For 7 tellurium-doped crystals we give the substitution energy and distance to the site's neighbours. All values were computed with MACE-MPA-0+D3(BJ) using MACE.

| crystal | crystal structure | defect | substitution energy (eV) | mean distance to neighbours (Å) |
|---|---|---|---|---|
| Al2AsP | R3m | Te-doped, cell of 28 atoms | 0.286 | 2.666 |
| Mo2SeS3 | P-3m1 | Te-doped, cell of 36 atoms | 0.867 | 2.685 |
| GeP | – | Te-doped, sheet, cell of 36 atoms | −0.071 | 2.713 |
| MgBr2 | CdI2 type | Te-doped, −0.5% biaxial strain in the (0001) plane, cell of 27 atoms | 2.844 | 2.768 |
| InSe | P6_3/mmc | Te-doped, cell of 32 atoms | 0.550 | 2.814 |
| CdI2 | P6_3mc | Te-doped, cell of 24 atoms | 1.624 | 2.867 |
| KBr | R-3m | Te-doped, −2.4% biaxial strain in the (111) plane, cell of 32 atoms | 3.413 | 3.303 |

At 3.413 eV, the substitution energy of Te-doped KBr is the highest in the table. That of Te-doped GeP, −0.071 eV, is the lowest. On the whole, the substitution energy is higher where the distance to the site's neighbours is larger. Te-doped GeP and Te-doped Al2AsP go against this: Te-doped GeP has the larger distance to the site's neighbours (2.713 Å against 2.666 Å), yet its substitution energy is lower (−0.071 eV against 0.286 eV). Energies are given for neutral defects, taking the pure elements as the source and sink of atoms.